**Product of resistivity and mean free path and density of crystals that contain silver**

Calculated product of resistivity and mean free path and density for 17 crystals that contain silver. Method: r2SCAN. Code: unnamed code.

| crystal | resistivity × mean free path (×10⁻¹⁶ Ω m²) | density (g/cm³) |
|---|---|---|
| AlAgPtRu (F-43m) | 7.80 | 12.08 |
| Al3NiAg2 (P4/mmm) | 15.21 | 6.72 |
| AgPd (P4/nmm) | 9.62 | 11.13 |
| Cu2AgIr (P3m1) | 7.99 | 12.88 |
| Al2NiAg (Heusler) | 10.41 | 6.62 |
| MgAg3 (Cu3Au type) | 8.59 | 8.27 |
| AlAg (NiAs type) | 10.46 | 6.79 |
| AgRh (P3m1) | 8.54 | 11.37 |
| AgAu5 (R32) | 9.56 | 17.27 |
| AgAu (P4/mmm) | 9.15 | 14.60 |
| CuAgSn (R-3m) | 12.85 | 8.33 |
| InAg2 (R-3m) | 8.70 | 9.42 |
| Ti2Ag (I4/mmm) | 14.80 | 6.60 |
| AgPd (P4/mmm) | 9.72 | 11.12 |
| In2Ni3Ag (P6/mmm) | 9.68 | 8.52 |
| AlAg (Pmmn) | 13.63 | 6.86 |
| AgRu3 (P4/mmm) | 5.12 | 11.81 |

- Most crystals here follow one pattern. The larger the product of resistivity and mean free path, the lower the density. A few break it.
- AgPd (P4/nmm) and MgAg3 go against this. Product of resistivity and mean free path: 9.62 ×10⁻¹⁶ Ω m² for AgPd (P4/nmm), 8.59 ×10⁻¹⁶ Ω m² for MgAg3. Density: 11.13 g/cm³ for AgPd (P4/nmm), 8.27 g/cm³ for MgAg3. So AgPd (P4/nmm) has the larger product of resistivity and mean free path but the higher density.
- Same for AgAu5 and AgRh. AgAu5 has the larger product of resistivity and mean free path, 9.56 ×10⁻¹⁶ Ω m² against 8.54 ×10⁻¹⁶ Ω m². Its density of 17.27 g/cm³ is still higher than the 11.37 g/cm³ of AgRh.